Below are the density of states near the Fermi level and distance to the site's neighbours for 15 point defects in crystals that contain sulfur. I computed every value with r2SCAN+rVV10 in VASP 6.6.1.

| crystal | crystal structure | defect | DOS within 0.4 eV of the Fermi level (states/eV per atom) | mean distance to neighbours (Å) |
|---|---|---|---|---|
| HfNbS4 | P-3m1 | 25% Bi | 0.39 | 3.030 |
| NbS2 | P6_3/mmc | 25% P | 0.49 | 2.359 |
| Ta2Mo2TeS7 | Cm | 14.3% As | 0.48 | 2.662 |
| Ta2Ag2Te3S3 | Amm2 | 16.7% As | 0.23 | 2.682 |
| TaMoS4 | P-6m2 | 25% Cl | 0.71 | 2.564 |
| NbMo3S8 | Pmm2 | Sb-doped, cell of 24 atoms | 0.25 | 2.831 |
| NbWSe3S | P3m1 | 16.7% As | 0.56 | 2.526 |
| TaS2 | R-3m | I-doped, cell of 24 atoms | 0.48 | 2.896 |
| ReMo3Se4S4 | Pm | 25% Br | 0.20 | 2.861 |
| PdS | NiAs type | As-doped, +2% biaxial strain in the (0001) plane, cell of 36 atoms | 0.55 | 2.535 |
| Na2TiCuS4 | P-6m2 | 25% Cl | 0.32 | 2.366 |
| PtSeS | P3m1 | 25% P | 0.20 | 2.376 |
| Ti4Te3Se3S2 | P3m1 | 6.25% Sb | 0.48 | 2.736 |
| TiMo3S8 | P-6m2 | 8.33% Nb | 0.20 | 2.442 |
| Pt4Se7S | Pm | 14.3% As | 0.20 | 2.505 |

Sorting by the density of states near the Fermi level does not bring the distance to the site's neighbours into any recognisable order.